The data set covers 18 crystals that contain bismuth. Their band gaps are computed values, from PBE calculations run in CP2K. Geometry relaxation was done separately with PBEsol, and the resulting structures were used as they stood. Please note that the mean atomic mass is fixed by the formula alone and is not one of the calculated quantities.

| crystal | band gap (eV) | mean atomic mass (u) |
|---|---|---|
| LaBiO3 (R3c) | 3.202 | 79.2 |
| ScBiO3 (R3c) | 3.050 | 60.4 |
| Li7BiO6 (R3) | 2.183 | 25.3 |
| LaAl2BiO6 (Fm-3m) | 2.027 | 49.8 |
| TaSi2BiO8 (I-4m2) | 1.702 | 47.8 |
| HfPbBi2O6 (Pmm2) | 0.835 | 90.0 |
| Na2BiSbTe4 (C2/m) | 0.821 | 110.9 |
| Au2BiS3 (P2_1/c) | 0.650 | 116.5 |
| TaNb2BiO10 (P-4) | 0.635 | 52.6 |
| Y2Ni2BiSb (R3m) | 0.276 | 104.3 |
| Cd3BiP (Cmme) | 0.000 | 115.4 |
| Cd3BiP (Pmm2) | 0.000 | 115.4 |
| Ge2BiSb3Te4Se4 (Cm) | 0.000 | 110.4 |
| Ca2Y2Bi2C (P-6m2) | 0.000 | 98.3 |
| LaY3Pt4Bi4 (Cm) | 0.000 | 168.5 |
| BaSrHf2Pt4Bi4 (R3m) | 0.000 | 183.2 |
| AgAuSn6Bi2 (C2) | 0.000 | 143.5 |
| KLaSnBiO6 (F-43m) | 0.000 | 60.2 |

Splitting the table, the 8 crystals that contain oxygen average 1.704 eV in band gap, and the remainder 0.175 eV. On the whole, band gap and mean atomic mass move in opposite directions: where the band gap is larger, the mean atomic mass tends to be lower. Na2BiSbTe4 and KLaSnBiO6 go against this tendency. The band gap of Na2BiSbTe4 is larger (0.821 eV compared with 0.000 eV), but its mean atomic mass, at 110.9 u, is higher than the 60.2 u of KLaSnBiO6. With PBE, calculated band gaps generally fall below the measured ones. Not every crystal in this data set has necessarily been made. The calculations do not settle that question, and some entries are purely theoretical.